Work function, density of states near the Fermi level and maximum atomic spin moment of films with (010) faces

Here are the calculated work function, density of states near the Fermi level and maximum atomic spin moment of 7 films with (010) faces. Method: LDA, run in SIESTA 5.4.2. The structures were relaxed beforehand with PBEsol.

| crystal | crystal structure | film | work function (eV) | DOS within 0.2 eV of the Fermi level (states/eV per atom) | max. spin moment of an atom (μB) |
|---|---|---|---|---|---|
| FeCo(010) | Cmme | 7.9 Å | 5.0 | 1.239 | 2.679 |
| CrSb2(010) | Pnnm | 16.9 Å | 4.7 | 0.783 | 3.350 |
| MnFe2Co2(010) | Imm2 | 3.5 Å | 4.6 | 1.412 | 3.318 |
| MnCoP(010) | Pnma | 6.8 Å | 4.6 | 0.708 | 3.251 |
| Co3B(010) | Pnma | 9.8 Å | 4.1 | 1.254 | 1.373 |
| TiTaAl3Co(010) | Amm2 | 7.5 Å | 3.9 | 0.755 | 0.001 |
| TaCrN2(010) | Cm | 4.1 Å | 3.7 | 0.775 | 1.345 |

In most cases, the crystal with the larger maximum atomic spin moment also has the larger work function. MnFe2Co2(010) is an exception. Its maximum atomic spin moment is larger than that of FeCo(010) (3.318 μB against 2.679 μB), but its work function is smaller (4.6 eV against 5.0 eV). CrSb2(010) has the largest maximum atomic spin moment, at 3.350 μB. TiTaAl3Co(010) has the smallest maximum atomic spin moment, at 0.001 μB.